Films that contain indium: ionisation energy, minimum direct gap and electron affinity

The following table contains calculated values of ionisation energy, minimum direct gap and electron affinity for 12 films that contain indium. The calculations were carried out in GPAW with HSE06@PBE. For the relaxation of the crystal structures, which was done before these calculations, PBE had been used.

```
crystal           crystal structure                     film  ionisation energy (eV)  minimum direct gap (eV)  electron affinity (eV)
In5Sb2As3(110)                    –  11 Å, Sb at the surface                    4.78                    0.836                    3.95
YAl6In2N9(11-20)                  –   10 Å, Y at the surface                    4.80                    2.516                    2.30
KInTe2(101)                  I4/mcm                    5.7 Å                    4.91                    2.640                    2.43
Ga2InAsP2(100)                 Imm2                    6.1 Å                    5.56                    1.597                    4.41
Al5In2N7(11-20)                   –  11 Å, In at the surface                    5.88                    2.341                    3.68
Al2InN3(11-20)                 P3m1                    4.9 Å                    5.90                    1.847                    4.07
AgInTe2(110)                  I-42d                    4.6 Å                    5.90                    2.213                    3.69
LiInTe2(110)                  I-42d                    4.6 Å                    6.01                    2.446                    3.64
GaInN2(100)                  Pmn2_1                   10.2 Å                    6.20                    1.655                    4.57
AlGa2InP4(010)                   Cm                    4.0 Å                    6.24                    2.881                    3.45
In2Se3(110)                    Imm2                   11.6 Å                    6.63                    2.053                    4.61
AlInS3(10-10)                   R-3                    7.3 Å                    7.10                    2.426                    4.69
```

When the crystals are compared in pairs, the one with the larger electron affinity usually has the smaller minimum direct gap. Not all crystals follow the trend, as AlInS3(10-10) and In5Sb2As3(110) show. The electron affinity is larger for AlInS3(10-10) (4.69 eV versus 3.95 eV), but the minimum direct gap of AlInS3(10-10), 2.426 eV, is larger than that of In5Sb2As3(110), 0.836 eV.